**Distance to the site's neighbours and change in volume per atom calculated for point defects in crystals that contain nitrogen**

The table lists the distance to the site's neighbours and change in volume per atom of 11 point defects in crystals that contain nitrogen, calculated with PBEsol in the unnamed plane-wave code.

| crystal | crystal structure | defect | mean distance to neighbours (Å) | change in volume (%) |
|---|---|---|---|---|
| MgSiN2 | Pna2_1 | B-doped, cell of 32 atoms | 1.607 | -2.00 |
| AlGaIn2N4 | Cm | 16.7% Si | 1.791 | -0.46 |
| SiGeSnN4 | Pm | In-doped, cell of 28 atoms | 2.063 | -0.21 |
| ScAl2GaN4 | Pm | O-doped, +3% biaxial strain in the (010) plane, cell of 32 atoms | 2.079 | 0.18 |
| ScN | rock salt | Cd-doped, cell of 54 atoms | 2.357 | 0.67 |
| Cu8AgN3 | Cmmm | Cd-doped, cell of 24 atoms | 2.666 | 1.09 |
| WMo7N8 | P-6m2 | 12.5% B | 2.213 | 1.54 |
| In8As5N3 | I-4m2 | Te-doped, cell of 32 atoms | 2.774 | 1.71 |
| SiN2 | Pa-3 | Se-doped, cell of 48 atoms | 2.069 | 2.57 |
| TiTaNb2N4 | P3m1 | Bi-doped, cell of 32 atoms | 2.381 | 3.00 |
| Zr2CN | R-3m | Se-doped, cell of 28 atoms | 2.529 | 4.40 |

- The largest change in volume per atom belongs to Se-doped Zr2CN (4.40 %). The smallest belongs to B-doped MgSiN2 (-2.00 %).
- The distance to the site's neighbours and the change in volume per atom tend to rise together: a larger distance to the site's neighbours usually comes with a larger change in volume per atom.
- Cd-doped ScN and Se-doped SiN2 run against this tendency. The distance to the site's neighbours is 2.357 Å for Cd-doped ScN and 2.069 Å for Se-doped SiN2, but the change in volume per atom of Cd-doped ScN, 0.67 %, is smaller than that of Se-doped SiN2, 2.57 %.
- For In-doped SiGeSnN4 and Se-doped SiN2, the distance to the site's neighbours is 2.063 Å and 2.069 Å, nearly the same, whereas the change in volume per atom is -0.21 % and 2.57 %.